### Calculated degree of spin polarisation near the Fermi level and Fermi velocity for crystals with the rock-salt structure

For 7 crystals with the rock-salt structure I have put together the degree of spin polarisation near the Fermi level and Fermi velocity below. None of these numbers are measured. They come from PBE calculations run in FLEUR MaX-R8.1. Before these calculations, the structures were relaxed with LDA, which is a different method from the one used for the values here.

| crystal | degree of spin polarisation (%) | mean Fermi velocity (×10⁵ m/s) |
|---|---|---|
| MnSe | 30 | 5.769 |
| FeO | 78 | 3.206 |
| CoO | 68 | 1.456 |
| SmBi | 89 | 0.784 |
| ErAs | 96 | 0.407 |
| TbAs | 97 | 0.358 |
| DyAs | 98 | 0.266 |

Of the crystals in the table, DyAs has the highest degree of spin polarisation near the Fermi level (98 %) and MnSe the lowest degree of spin polarisation near the Fermi level (30 %). As a rough guide, the crystals whose Fermi velocity is higher are mostly the ones whose degree of spin polarisation near the Fermi level is lower. Compare FeO with CoO: the Fermi velocity is 3.206 ×10⁵ m/s for FeO and 1.456 ×10⁵ m/s for CoO, so FeO has the higher Fermi velocity. Even so, its degree of spin polarisation near the Fermi level of 78 % is higher than the 68 % of CoO. Among the 3 crystals that contain arsenic, the degree of spin polarisation near the Fermi level averages 97 %, while the other crystals average 66 %.